## Table of change in volume per atom and distance to the site's neighbours: point defects in crystals that contain indium

Below are the change in volume per atom and distance to the site's neighbours for 10 point defects in crystals that contain indium. All values are my own calculations, done with PBE in Quantum ESPRESSO 7.5.

```json
[
  {"crystal": "In5Sb4As", "crystal structure": "I-4m2", "defect": "20% Ti", "change in volume (%)": -2.42, "mean distance to neighbours (Å)": 2.7327},
  {"crystal": "InAg3", "crystal structure": "P-6m2", "defect": "3.7% Au", "change in volume (%)": -0.27, "mean distance to neighbours (Å)": 3.0167},
  {"crystal": "In3Au4Sn", "crystal structure": "Pmm2", "defect": "6.25% Ag", "change in volume (%)": -0.13, "mean distance to neighbours (Å)": 2.9885},
  {"crystal": "InAs", "crystal structure": "I-4m2", "defect": "6.25% S, −1% biaxial strain in the (001) plane", "change in volume (%)": 0.36, "mean distance to neighbours (Å)": 2.6891},
  {"crystal": "In2TeC", "crystal structure": "R3m", "defect": "N-doped, cell of 28 atoms", "change in volume (%)": 0.40, "mean distance to neighbours (Å)": 2.3311},
  {"crystal": "Sc3In2N5", "crystal structure": "C2/m", "defect": "C-doped, cell of 30 atoms", "change in volume (%)": 0.84, "mean distance to neighbours (Å)": 2.3170},
  {"crystal": "In7P5N2", "crystal structure": "Cm", "defect": "10% Ge", "change in volume (%)": 0.93, "mean distance to neighbours (Å)": 2.6258},
  {"crystal": "YScInN3", "crystal structure": "Imm2", "defect": "16.7% C, −1% biaxial strain in the (100) plane", "change in volume (%)": 1.19, "mean distance to neighbours (Å)": 2.3618},
  {"crystal": "Al2GaInN4", "crystal structure": "Pm", "defect": "12.5% C", "change in volume (%)": 2.02, "mean distance to neighbours (Å)": 2.0171},
  {"crystal": "AlGa3In4N8", "crystal structure": "Pm", "defect": "Sn-doped, cell of 32 atoms", "change in volume (%)": 2.59, "mean distance to neighbours (Å)": 2.1157}
]
```

InAg3 with 3.7% Au has the largest distance to the site's neighbours in the table, 3.0167 Å, and Al2GaInN4 with 12.5% C has the smallest distance to the site's neighbours, 2.0171 Å. Sorting by distance to the site's neighbours roughly reverses the order by change in volume per atom, since larger distances to the site's neighbours tend to come with smaller changes in volume per atom. An exception is In7P5N2 with 10% Ge: its distance to the site's neighbours is larger than that of N-doped In2TeC (2.6258 Å against 2.3311 Å), yet its change in volume per atom is larger (0.93 % against 0.40 %). I see the same break in the pattern for YScInN3 with 16.7% C compared with C-doped Sc3In2N5. YScInN3 with 16.7% C has a larger distance to the site's neighbours, 2.3618 Å to 2.3170 Å, while its change in volume per atom (1.19 %) is larger than that of C-doped Sc3In2N5 (0.84 %). Among the entries, 5 crystals contain nitrogen. Their mean distance to the site's neighbours is 2.2875 Å, while the others average 2.7516 Å.